Listed below are 11 crystals of space group Cm together with their formation energy, density and volume per atom. These values were obtained from PBE calculations in GPAW. The mean atomic mass is not a calculated result. It follows directly from the chemical formula.

| crystal | mean atomic mass (u) | formation energy (eV/atom) | density (g/cm³) | volume per atom (Å³) |
|---|---|---|---|---|
| AlInAsP | 61.92 | -0.3990 | 4.16 | 24.72 |
| Si2SnC5 | 29.37 | 0.6119 | 4.46 | 10.94 |
| SiGe2Sn | 73.01 | 0.0815 | 4.70 | 25.80 |
| Si3Ge4Pb | 72.75 | 0.1647 | 4.95 | 24.38 |
| Al3Ga3BiSb3As2 | 84.52 | -0.2042 | 4.98 | 28.17 |
| Ga4Sb3As | 89.89 | -0.1838 | 5.26 | 28.40 |
| Sn2Sb2Se5 | 97.31 | -0.3038 | 5.52 | 29.28 |
| Ge3Sn5C2 | 83.55 | 0.5376 | 5.86 | 23.66 |
| GeSn6C5 | 70.41 | 0.7624 | 6.41 | 18.23 |
| Ga2Pd3Sn2 | 99.45 | -0.4445 | 8.49 | 19.44 |
| Ta3NbAs6P2 | 95.60 | -0.5289 | 8.91 | 17.82 |

A tendency is apparent: where the formation energy is higher, the mean atomic mass is usually lower. One exception is Ge3Sn5C2, compared with AlInAsP. Although the formation energy of Ge3Sn5C2 is higher (0.5376 eV/atom against -0.3990 eV/atom), its mean atomic mass (83.55 u) is higher than that of AlInAsP (61.92 u).